# Elastic constant C12, Young's modulus, mean nearest-neighbour distance and minimum optical phonon frequency of crystals that contain titanium

Here are 12 crystals that contain titanium with their elastic constant C12, Young's modulus, mean nearest-neighbour distance and minimum optical phonon frequency. The values come from PET-OMat-S+D3(BJ) calculations run in UPET.

| crystal | structure | C12 (GPa) | Young's modulus (GPa) | mean nearest-neighbour distance (Å) | min. optical phonon at Γ (cm⁻¹) |
|---|---|---|---|---|---|
| TiPbI3Cl3 | P3 | 7.2 | 10 | 2.5929 | 29.4 |
| TiPbI6 | R3 | 8.4 | 17 | 2.8108 | 27.8 |
| TiSn2Se5S | P3m1 | 32.4 | 50 | 2.6400 | 21.1 |
| TiSn2Se3S3 | P3m1 | 39.5 | 53 | 2.5804 | 22.3 |
| SrLiTiH6 | F-43m | 21.4 | 56 | 1.9570 | 160.7 |
| HfTiS4 | P-3m1 | 29.0 | 71 | 2.4786 | 29.3 |
| TiBrCl | P4/nmm | 72.4 | 90 | 2.7573 | 35.2 |
| TiSiC2 | R3m | 108.7 | 173 | 1.9316 | 145.9 |
| Ti2GaNi2P | R3m | 101.5 | 210 | 2.3569 | 139.4 |
| ZrTiCo2P2 | P-4m2 | 117.7 | 264 | 2.3741 | 167.2 |
| TiSi5N8 | I-4 | 222.2 | 275 | 1.7512 | 129.5 |
| SrTiO3 | cubic perovskite | 97.4 | 279 | 2.1202 | -79.9 |

There is a rough trend. A higher Young's modulus usually comes with a higher elastic constant C12. Compare SrLiTiH6 and TiSn2Se5S: SrLiTiH6 has a Young's modulus of 56 GPa and TiSn2Se5S one of 50 GPa, so SrLiTiH6 has the higher Young's modulus. Its elastic constant C12 is lower, though: 21.4 GPa for SrLiTiH6, 32.4 GPa for TiSn2Se5S. A further exception: HfTiS4 has a higher Young's modulus than TiSn2Se3S3 (71 GPa and 53 GPa), and still its elastic constant C12 of 29.0 GPa is lower than the 39.5 GPa of TiSn2Se3S3.

A negative number in the phonon table marks an imaginary frequency. That means the structure is not stable in this form.